**Band gap and lattice parameter a: crystals of space group P4mm that contain iodine**

This table holds calculated band gap and lattice parameter a for 13 crystals of space group P4mm that contain iodine. The method is PBE, and the program is VASP. The mean atomic mass is read off the formula. It is not an output of the calculations.

\begin{tabular}{lrrr}
\hline
crystal & mean atomic mass (u) & band gap (eV) & a (Å) \\
\hline
CsSrICl2 & 83.7 & 4.4 & 5.7134 \\
CsRbICl & 95.2 & 4.1 & 5.1099 \\
CsNaHI & 71.0 & 3.1 & 4.4283 \\
RbNaHI & 59.1 & 3.3 & 4.3422 \\
KNaHI & 47.5 & 3.5 & 4.2751 \\
KLiHI & 43.5 & 3.9 & 4.0269 \\
Hf2Sn2PI & 125.4 & 0.0 & 4.0127 \\
V2SeI2O & 75.1 & 0.0 & 3.9536 \\
Fe2SeI2O & 76.7 & 0.0 & 3.8584 \\
Co2SeI2O & 77.8 & 0.0 & 3.7869 \\
Zr2Ge2PI & 80.9 & 0.0 & 3.6997 \\
Hf2Ge2PI & 110.0 & 0.0 & 3.6761 \\
Hf2Si2PI & 95.2 & 0.0 & 3.5805 \\
\hline
\end{tabular}

The lattice parameter a ranges from 3.5805 Å for Hf2Si2PI up to 5.7134 Å for CsSrICl2. Crystals with a larger band gap mostly have a larger lattice parameter a too. KLiHI and CsNaHI go against this. KLiHI has the larger band gap, 3.9 eV to 3.1 eV, while its lattice parameter a of 4.0269 Å is smaller than the 4.4283 Å of CsNaHI.

Not all of these crystals are necessarily makeable, and the calculations do not show which are. Some exist only on paper.